Below are the ionisation energy, mean nearest-neighbour distance and layer spacing for 8 sheets that contain tungsten, calculated with rev-vdW-DF2 as implemented in Quantum ESPRESSO 7.5.

| crystal | form | ionisation energy (eV) | mean nearest-neighbour distance (Å) | layer spacing (Å) |
|---|---|---|---|---|
| WO2F2 | 2 layers | 8.965 | 1.818 | 4.39 |
| WS3 | 2 layers | 5.949 | 2.224 | 5.75 |
| WS2 | 2 layers | 5.573 | 2.417 | 6.23 |
| WSe2 | parallel, Se over a hollow | 5.213 | 2.543 | 6.59 |
| W2SeS3 | 2 layers | 5.131 | 2.435 | 6.36 |
| WMoTe4 | 2 layers | 4.932 | 2.738 | 7.06 |
| WTe2 | 3 layers | 4.867 | 2.736 | 7.11 |
| WTeSe | 4 layers | 4.401 | 2.618 | 6.77 |

Of all the entries, WTe2 shows the largest layer spacing (7.11 Å) and WO2F2 the smallest (4.39 Å). On the whole, a larger layer spacing goes along with a larger mean nearest-neighbour distance in this set. One pair that goes against the trend is WTe2 and WMoTe4. The layer spacing is 7.11 Å for WTe2 and 7.06 Å for WMoTe4, while the mean nearest-neighbour distance is 2.736 Å and 2.738 Å, so the mean nearest-neighbour distance of WTe2 is smaller despite its larger layer spacing. Splitting the table, the 3 crystals that contain tellurium come to a mean layer spacing of 6.98 Å, and the others to 5.86 Å.